Computed volume per atom and density for a set of crystals of space group C2/m

We report the volume per atom and density of 8 crystals of space group C2/m. Every value results from a calculation with HSE12s in the unnamed code.

```
crystal   volume per atom (Å³)  density (g/cm³)
TiAl5                    16.13             3.14
Al5Cu                    15.56             3.53
Al5Ni                    14.69             3.65
Al5Ag                    16.62             4.04
AlWS4                    18.86             4.97
GaWS4                    19.22             5.50
CaCu2Sn2                 21.64             6.21
CaAu2Sn2                 24.58             9.07
```

The table spans volume per atom values between 14.69 Å³, for Al5Ni, and 24.58 Å³, for CaAu2Sn2. A higher density mostly goes with a larger volume per atom in this set. Compared with TiAl5, Al5Ni has a higher density (3.65 g/cm³ against 3.14 g/cm³), yet a smaller volume per atom (14.69 Å³ against 16.13 Å³), contrary to the trend. Density equals the mean atomic mass divided by the volume per atom. With the mass in u and the volume in Å³, multiplying by 1.6605 gives the density in g/cm³. Averaged over the 5 crystals that contain aluminium, the volume per atom is 16.37 Å³. The other crystals give a mean of 21.81 Å³.